# A table of computed minimum direct gap and electron affinity for films that contain oxygen

The table lists 6 films that contain oxygen with their minimum direct gap and electron affinity. We calculated these values with HSE06+D3(BJ), using VASP. All structures had been relaxed with r2SCAN before these calculations.

```
crystal	crystal structure	film	minimum direct gap (eV)	electron affinity (eV)
InGaZnO4(11-20)	R3m	6.6 Å	3.309	4.15
MgZnO2(10-10)	R-3m	4.3 Å	2.112	2.85
MgO(110)	zinc blende	21.2 Å	4.734	2.14
CdO(110)	zinc blende	5.4 Å	1.919	4.43
ZnPbO2(010)	P2_1/m	5.5 Å	3.799	2.17
ZnCdO2(11-20)	P3m1	10.1 Å	2.019	4.58
```

The minimum direct gap reaches its maximum of 4.734 eV for MgO(110). Its minimum, 1.919 eV, belongs to CdO(110). In most cases, the crystals with a larger electron affinity have a smaller minimum direct gap. Compare InGaZnO4(11-20) with MgZnO2(10-10). The electron affinity is larger for InGaZnO4(11-20) (4.15 eV against 2.85 eV). The minimum direct gap is larger for InGaZnO4(11-20) (3.309 eV against 2.112 eV).